Results for point defects in crystals that contain oxygen: change in volume per atom, substitution energy and distance to the site's neighbours

The table lists the change in volume per atom, substitution energy and distance to the site's neighbours of 10 point defects in crystals that contain oxygen, calculated with PBEsol in SIESTA.

```
crystal,crystal structure,defect,change in volume (%),substitution energy (eV),mean distance to neighbours (Å)
CdCO,I2_12_12_1,"B-doped, cell of 24 atoms",-1.1,-2.4,1.422
Si3Bi2O9,P6_3/m,"H-doped, cell of 28 atoms",1.1,6.0,1.694
W3MoO12,Pmm2,"Nb-doped, cell of 32 atoms",1.2,-0.1,1.930
AlGaAg2O4,P-3m1,"Sc-doped, cell of 32 atoms",2.6,-1.1,2.073
ZnO,wurtzite,"Rh-doped, cell of 36 atoms",1.2,4.4,2.111
BiSbO4,Cmmm,"F-doped, cell of 24 atoms",2.2,-0.9,2.114
SrCuO2,P4/mmm,"Bi-doped, cell of 32 atoms",3.8,0.2,2.202
Ba2LaNbO6,C2/m,"F-doped, cell of 30 atoms",0.7,0.1,2.256
ScInCu2O4,P2/m,"Cd-doped, cell of 32 atoms",0.2,1.5,2.291
SiO2,P6_322,"Br-doped, cell of 36 atoms",-0.3,4.6,2.471
```

In this table, the change in volume per atom and the substitution energy are not related in any clear way. With 3.8 %, Bi-doped SrCuO2 has the largest change in volume per atom of all, while the change in volume per atom of B-doped CdCO, −1.1 %, is the smallest in the table.